### Volume per atom, density and minimum optical phonon frequency across crystals of two elements

Below are volume per atom, density and minimum optical phonon frequency of 15 crystals of two elements. None of the values is measured. They were computed in MACE 0.3.16 with MACE-MPA-0. The formula determines the mean atomic mass. No calculation was involved.

```
crystal               volume per atom (Å³)  density (g/cm³)  mean atomic mass (u)  min. optical phonon at Γ (cm⁻¹)
Li3Mg2 (C2/m)                         20.8              1.1                  13.9                              115
BeO (wurtzite)                         7.1              2.9                  12.5                              305
Li3Sb (Fm-3m)                         17.6              3.4                  35.6                              155
Ba3Sb (Fm-3m)                         42.9              5.2                 133.4                              −50
MgIn2 (I4/mmm)                        24.7              5.7                  84.6                               47
Al2Ru (Fddd)                          13.8              6.2                  51.7                              128
Fe4B3 (C2/c)                           8.5              7.1                  36.5                              132
ZrSn2 (Cmcm)                          23.1              7.9                 109.5                               74
Co5Rh (Pmm2)                          11.6              9.5                  66.3                               71
LaBi3 (Cu3Au type)                    31.5             10.1                 191.5                               64
Ag4Au (Ccce)                          20.4             10.2                 125.7                              −34
In2Pt (antifluorite)                  22.7             10.4                 141.6                              127
PtGe2 (Cmce)                          17.9             10.5                 113.4                               37
Ta2Nb (CdI2 type)                     18.8             13.4                 151.6                              −48
TaW5 (Cmmm)                           16.4             18.6                 183.4                               63
```

For minimum optical phonon frequency, BeO leads with 305 cm⁻¹. Ba3Sb comes last with −50 cm⁻¹. Sorting by minimum optical phonon frequency roughly reverses the order by mean atomic mass. The crystals with a higher minimum optical phonon frequency mostly show a lower mean atomic mass. The trend fails for In2Pt and MgIn2. By minimum optical phonon frequency, In2Pt is ahead: 127 cm⁻¹ against 47 cm⁻¹. By mean atomic mass, the result is higher for In2Pt: 141.6 u against 84.6 u. Al2Ru and In2Pt have nearly the same minimum optical phonon frequency: 128 cm⁻¹ and 127 cm⁻¹. Their mean atomic masses differ clearly: 51.7 u and 141.6 u. A negative frequency in this table stands for an imaginary frequency. An imaginary frequency means the structure is not stable in this form.